The elastic constant C13, Young's modulus and elastic constant C11 shown here for 14 crystals that contain cobalt come from PET-OMat-S calculations run in UPET 0.3.1.

| crystal | C13 (GPa) | Young's modulus (GPa) | C11 (GPa) |
|---|---|---|---|
| CoNiCuMo (I-4m2) | 174.57 | 194 | 261.68 |
| Al4Co2NiPt (P4/mmm) | 158.39 | 181 | 250.60 |
| AlFe2Co4Ge (P4/nmm) | 158.26 | 215 | 327.24 |
| FeCo2Ni (I-4m2) | 153.82 | 208 | 229.45 |
| Co3Pt2Re3 (P-6m2) | 153.05 | 301 | 426.08 |
| TiCoN2 (P3m1) | 149.28 | 165 | 342.97 |
| Co4Pt5 (I4/mmm) | 148.00 | 218 | 308.60 |
| CoNi2RuSi8 (R-3m) | 125.16 | 104 | 195.46 |
| ZrVCo6Ge5 (P-6m2) | 103.31 | 223 | 285.18 |
| Co3Ni3Ru (R3m) | 86.77 | 261 | 360.48 |
| Cd3CoAgRu3 (P4mm) | 81.35 | 118 | 149.05 |
| Co2SeS (P-6m2) | 79.74 | 93 | 171.94 |
| Co2PI (P-6m2) | 74.20 | 60 | 156.93 |
| MnFe2Co7 (P3m1) | -8.66 | 181 | 226.93 |

There is a general tendency here: the Young's modulus is mostly higher where the elastic constant C11 is higher. TiCoN2 doesn't follow this tendency: its elastic constant C11 is higher than that of FeCo2Ni (342.97 GPa against 229.45 GPa), yet its Young's modulus is lower (165 GPa against 208 GPa). The same happens with AlFe2Co4Ge and ZrVCo6Ge5: AlFe2Co4Ge has the higher elastic constant C11, 327.24 GPa versus 285.18 GPa, while its Young's modulus is lower, 215 GPa versus 223 GPa. The 3 crystals that contain platinum have a mean Young's modulus of 233 GPa, the others one of 166 GPa.